For 15 crystals of space group I4/mmm I calculated the density of states near the Fermi level and net spin moment per atom with r2SCAN, using VASP 6.6.1, and the following table sets out the results. The geometries used here come from an earlier relaxation with PBEsol, which is a different method. I have included the mean atomic mass, but it was not calculated in the same sense as the other columns. It comes from the formula alone.

\begin{tabular}{lrrr}
\hline
crystal & DOS within 0.2 eV of the Fermi level (states/eV per atom) & mean atomic mass (u) & net moment per atom (μB) \\
\hline
MnAu2 & 0.291 & 149.6 & 1.390 \\
TiAu2 & 0.451 & 147.3 & 0.158 \\
BaCrSb2 & 0.656 & 108.2 & 0.000 \\
BaMnSn2 & 0.706 & 107.4 & 0.000 \\
VPd3 & 0.746 & 92.6 & 0.268 \\
ZrFe2Sn2 & 0.426 & 88.1 & 1.104 \\
Ni2Cu2Ir & 1.170 & 87.3 & 0.322 \\
Co8Pt & 0.785 & 74.1 & 1.667 \\
Ce2CuS4 & 0.983 & 67.4 & 0.238 \\
Co5Ni4 & 0.916 & 58.8 & 1.294 \\
Ce2CuO4 & 0.505 & 58.3 & 0.203 \\
SrCo2P2 & 0.531 & 53.5 & 0.185 \\
Al2Co2Cu & 0.703 & 47.1 & 0.544 \\
Zr2VN3 & 0.372 & 45.9 & 0.362 \\
V2SeO2 & 0.107 & 42.6 & 0.800 \\
\hline
\end{tabular}

A near match in mean atomic mass, 149.6 u for MnAu2 and 147.3 u for TiAu2, does not carry over to the net spin moment per atom, which is 1.390 μB and 0.158 μB. Knowing the mean atomic mass of a crystal in this table tells us little about its net spin moment per atom. The mean net spin moment per atom is 0.922 μB for the 4 crystals that contain cobalt and 0.440 μB for all others.